# Calculated lattice parameter c and volume per atom of crystals of the CdI2 type

The following 11 crystals of the CdI2 type were calculated with r2SCAN, using VASP 6.6.1. For each crystal the table shows the lattice parameter c and volume per atom.

\begin{tabular}{lrr}
\hline
crystal & c (Å) & volume per atom (Å³) \\
\hline
Cr2C & 4.23 & 9.711 \\
Al2Ni & 6.06 & 13.409 \\
Pt2O & 3.99 & 13.433 \\
ZnAl2 & 6.88 & 15.498 \\
TiMo2 & 2.81 & 15.785 \\
Al2Ga & 6.96 & 16.235 \\
Ta2Nb & 7.29 & 18.668 \\
BaSi2 & 5.38 & 25.514 \\
BaGe2 & 5.37 & 27.896 \\
BaSn2 & 5.62 & 35.895 \\
BaPb2 & 5.43 & 37.991 \\
\hline
\end{tabular}

We see no clear trend connecting the volume per atom to the lattice parameter c here.